### The density of states near the Fermi level and work function of films that contain boron

We calculate the density of states near the Fermi level and work function of 10 films that contain boron with r2SCAN+rVV10 in VASP, and the following table reports the results. All structures enter these calculations after a prior relaxation with PBEsol.

```json
[
  {"crystal": "Al3B2N5(001)", "crystal structure": "–", "film": "10 Å, B at the surface", "DOS within 0.2 eV of the Fermi level (states/eV per atom)": 0.095, "work function (eV)": 7.242},
  {"crystal": "FeB4(010)", "crystal structure": "Pnnm", "film": "13.2 Å", "DOS within 0.2 eV of the Fermi level (states/eV per atom)": 0.196, "work function (eV)": 5.822},
  {"crystal": "CrB2(11-20)", "crystal structure": "P6/mmm", "film": "5.9 Å", "DOS within 0.2 eV of the Fermi level (states/eV per atom)": 0.294, "work function (eV)": 5.574},
  {"crystal": "ScB12(001)", "crystal structure": "Fm-3m", "film": "7.4 Å", "DOS within 0.2 eV of the Fermi level (states/eV per atom)": 0.219, "work function (eV)": 5.352},
  {"crystal": "Pd3B(001)", "crystal structure": "Pnma", "film": "4.8 Å", "DOS within 0.2 eV of the Fermi level (states/eV per atom)": 0.342, "work function (eV)": 4.928},
  {"crystal": "AlMoB(001)", "crystal structure": "Cmcm", "film": "6.2 Å", "DOS within 0.2 eV of the Fermi level (states/eV per atom)": 0.637, "work function (eV)": 4.508},
  {"crystal": "Cr2AlB2(100)", "crystal structure": "Cmmm", "film": "5.8 Å", "DOS within 0.2 eV of the Fermi level (states/eV per atom)": 0.334, "work function (eV)": 4.444},
  {"crystal": "Li2Pt3B(001)", "crystal structure": "P4_332", "film": "10.1 Å", "DOS within 0.2 eV of the Fermi level (states/eV per atom)": 0.248, "work function (eV)": 4.388},
  {"crystal": "FeCoB(110)", "crystal structure": "Fmmm", "film": "7.1 Å", "DOS within 0.2 eV of the Fermi level (states/eV per atom)": 0.598, "work function (eV)": 4.337},
  {"crystal": "Fe2B(101)", "crystal structure": "I4/mcm", "film": "6.4 Å", "DOS within 0.2 eV of the Fermi level (states/eV per atom)": 0.408, "work function (eV)": 4.228}
]
```

- For the work function, Al3B2N5(001) marks the upper end of the table at 7.242 eV, and Fe2B(101) marks the lower end at 4.228 eV.
- The table shows a general tendency for the density of states near the Fermi level to drop as the work function grows.
- Pd3B(001) and Li2Pt3B(001) depart from the trend. With a work function of 4.928 eV, Pd3B(001) exceeds Li2Pt3B(001) (4.388 eV), yet the density of states near the Fermi level of Pd3B(001), 0.342 states/eV per atom, is higher than that of Li2Pt3B(001), 0.248 states/eV per atom.
- The work function hardly separates AlMoB(001) from Cr2AlB2(100) (4.508 eV against 4.444 eV), but the density of states near the Fermi level does: 0.637 states/eV per atom for AlMoB(001), 0.334 states/eV per atom for Cr2AlB2(100).